**Nitrogen-doped crystals: gap between filled and empty levels and maximum atomic spin moment**

I ran PBE calculations in SIESTA 5.4.2 for 7 nitrogen-doped crystals, and the table collects the resulting gap between filled and empty levels and maximum atomic spin moment.

```
crystal    crystal structure                     defect  gap between filled and empty levels (eV)  max. spin moment of an atom (μB)
ScInSi2O7                 C2  N-doped, cell of 33 atoms                                      0.82                             0.768
NbBiO4                  Pnna  N-doped, cell of 48 atoms                                      0.71                             0.793
BaCaW2O8                 I-4  N-doped, cell of 24 atoms                                      0.65                             0.639
Li2PdO2                 Immm  N-doped, cell of 45 atoms                                      0.57                             0.474
MgZn3O4                 Pmm2  N-doped, cell of 32 atoms                                      0.13                             0.612
Mg2ZnO3                P-3m1  N-doped, cell of 54 atoms                                      0.12                             0.598
WMoO6                   P4mm  N-doped, cell of 32 atoms                                      0.00                             0.582
```

Of all the crystals in the table, N-doped ScInSi2O7 has the largest gap between filled and empty levels, 0.82 eV. The smallest gap between filled and empty levels, 0.00 eV, belongs to N-doped WMoO6. The maximum atomic spin moment and the gap between filled and empty levels largely move in step: the larger the one, the larger the other, as a rule. The tendency does not hold for N-doped Mg2ZnO3 compared with N-doped Li2PdO2. Although the maximum atomic spin moment of N-doped Mg2ZnO3 is larger (0.598 μB against 0.474 μB), its gap between filled and empty levels, 0.12 eV, is smaller than the 0.57 eV of N-doped Li2PdO2.